**Results for crystals of space group P-3m1 that contain arsenic: density of states near the Fermi level, formation energy, band gap and volume per atom**

Calculations with r2SCAN, performed in VASP, provide the density of states near the Fermi level, formation energy, band gap and volume per atom of the 10 crystals of space group P-3m1 that contain arsenic tabulated below.

```
crystal    DOS within 0.2 eV of the Fermi level (states/eV per atom)  formation energy (eV/atom)  band gap (eV)  volume per atom (Å³)
SrHg2As2                                                        0.06                     -0.5146           0.00                 26.38
Al3AsP2                                                         0.25                     -0.3398           0.00                 16.74
AlInAs2                                                         0.32                     -0.1800           0.00                 20.70
Cr3NiAs4                                                        0.36                     -0.3546           0.00                 16.42
In3AsP2                                                         0.45                     -0.1095           0.00                 21.50
SbAs2Te2S                                                       0.46                      0.2062           0.00                 25.00
LaAl2As2                                                        0.57                     -0.6546           0.00                 22.65
SrCu2As2                                                        0.66                     -0.5070           0.00                 20.63
Ti3AsO2                                                         0.79                     -1.8681           0.00                 12.00
Y2AsTe2S                                                        0.80                     -1.0532           0.00                 25.59
```

The crystals SrHg2As2 and Ti3AsO2 mark the two ends of the range in volume per atom, with 26.38 Å³ and 12.00 Å³, respectively. Knowledge of the volume per atom of a crystal in this table gives little indication of its density of states near the Fermi level. Although the volume per atom of AlInAs2 (20.70 Å³) is close to that of SrCu2As2 (20.63 Å³), the two differ clearly in density of states near the Fermi level, with 0.32 states/eV per atom against 0.66 states/eV per atom.